**Calculated formation energy and transverse speed of sound of crystals that contain selenium**

For 9 crystals that contain selenium, the formation energy and transverse speed of sound given here were calculated with r2SCAN, using VASP. Unlike the other columns, the mean atomic mass is obtained from the formula alone and not from the calculations.

```
crystal      structure  formation energy (eV/atom)  mean atomic mass (u)  transverse speed of sound (km/s)
LuTlSe2           R-3m                      -1.552                   134                             1.827
MgSe       zinc blende                      -1.470                    52                             2.345
Mg2TeSe          I-42d                      -1.252                    64                             2.103
Cd6Se5S             R3                      -0.758                    92                             1.679
In2CdSe4           I-4                      -0.733                    94                             1.712
Cd5HgSe6          P31m                      -0.664                   103                             1.571
Cd4Te2SeS           Pm                      -0.632                   102                             1.650
Ag6AsPSe8           Pm                      -0.136                    87                             1.427
Hg4TeSe3          Cmmm                      -0.074                   146                             1.365
```

Crystals with a higher formation energy tend, on the whole, to have a lower transverse speed of sound. MgSe and LuTlSe2 illustrate that the relation is not strict: MgSe has the higher formation energy of the two (-1.470 eV/atom against -1.552 eV/atom), yet the higher transverse speed of sound (2.345 km/s against 1.827 km/s). The transverse speed of sound ranges from 1.365 km/s for Hg4TeSe3 to 2.345 km/s for MgSe.